## Net spin moment per atom, volume per atom, formation energy and density across a set of crystals of four elements

Each row of the table is one of 12 crystals of four elements, and the columns give the net spin moment per atom, volume per atom, formation energy and density. These values were obtained by calculation with rVV10 in the unnamed plane-wave code.

| crystal | structure | net moment per atom (μB) | volume per atom (Å³) | formation energy (eV/atom) | density (g/cm³) |
|---|---|---|---|---|---|
| CrCoS2Br2 | Pmm2 | 0.503 | 21.3 | −0.73 | 4.4 |
| TiVMo2S8 | P-1 | 0.082 | 18.4 | −0.94 | 4.1 |
| Ca2TiRuO6 | P4/mmm | 0.072 | 11.9 | −2.61 | 4.5 |
| FeNiH4O4 | P2/m | 0.600 | 8.2 | −0.96 | 3.7 |
| FeSbSe2S2 | P-6m2 | 0.314 | 21.8 | −0.06 | 5.1 |
| Re3WTe3Se5 | P3m1 | 0.115 | 23.3 | 0.02 | 9.0 |
| KCa2OsO6 | Fm-3m | 0.045 | 15.1 | −1.79 | 4.5 |
| Ti2VSe2S4 | P3m1 | 0.114 | 20.0 | −1.16 | 4.0 |
| VGe2SbS5 | P3m1 | 0.222 | 21.2 | −0.49 | 4.2 |
| VFeP2S6 | C2 | 0.100 | 19.5 | −0.50 | 3.1 |
| ReWSeS3 | P3m1 | 0.045 | 19.1 | −0.53 | 7.9 |
| ZrVMo2Se8 | P-3m1 | 0.093 | 22.1 | −0.62 | 6.0 |

There is a tendency here, though not a strict law. A higher formation energy generally goes with a larger volume per atom. VGe2SbS5 and ZrVMo2Se8 run against this tendency. VGe2SbS5 has the higher formation energy of the two (−0.49 eV/atom and −0.62 eV/atom), while its volume per atom is smaller (21.2 Å³ and 22.1 Å³). If we take only the crystals that contain oxygen, there are 3 of them, and their mean volume per atom is 11.7 Å³. The remaining ones come to 20.7 Å³. Of all the crystals listed, Re3WTe3Se5 has the largest volume per atom and FeNiH4O4 the smallest volume per atom, with 23.3 Å³ and 8.2 Å³.